## Crystals of space group Fm-3m and their band gaps

The band gaps shown here for 11 crystals of space group Fm-3m were obtained by calculation, with revPBE as the method and GPAW 26.7.0 as the program. For the structures themselves we relied on a previous relaxation with PBEsol. The column for mean atomic mass is determined by the formula alone, not by the calculations.

```
crystal     band gap (eV)  mean atomic mass (u)
Cs2NaSbCl6           3.12                    62
Cs2MnH6              2.69                    36
ZrHfPb2O6            2.48                    78
SrCaTi2O6            1.97                    32
SrTi2SnO6            1.47                    40
Cs2AlInH6            0.51                    41
LaNi2PbS6            0.00                    66
Sr2FeCuO6            0.00                    39
CsRb3                0.00                    97
Cs2TiInH6            0.00                    43
CaLaNi2S6            0.00                    49
```

In this set, the mean atomic mass does not follow the band gap in any recognisable way.